Calculated lattice parameter a and density of crystals with the rock-salt structure

This section turns to 8 crystals with the rock-salt structure, whose lattice parameter a and density were computed with SevenNet-l3i5 as implemented in SevenNet and are listed in the table that follows. The mean atomic mass listed in the table is not a result of the calculations but follows directly from the chemical formula.

| crystal | mean atomic mass (u) | a (Å) | density (g/cm³) |
|---|---|---|---|
| LiO | 11 | 4.059 | 2.28 |
| VC | 31 | 4.161 | 5.80 |
| FeO | 36 | 4.342 | 5.83 |
| NiO | 37 | 4.223 | 6.59 |
| ZnS | 49 | 5.118 | 4.83 |
| ZrAs | 83 | 5.481 | 6.70 |
| HfB | 95 | 4.837 | 11.11 |
| WC | 98 | 4.391 | 15.37 |

As a rough tendency, rather than a strict rule, the mean atomic mass is higher for those crystals whose lattice parameter a is larger. ZnS runs against this tendency: its lattice parameter a of 5.118 Å is larger than that of WC (4.391 Å), yet its mean atomic mass, 49 u, is lower than the 98 u found for WC. Of all the crystals listed, ZrAs shows the largest lattice parameter a (5.481 Å), while the smallest lattice parameter a belongs to LiO (4.059 Å). Averaging the lattice parameter a separately gives 4.208 Å for the 3 crystals that contain oxygen and 4.798 Å for the rest of the table.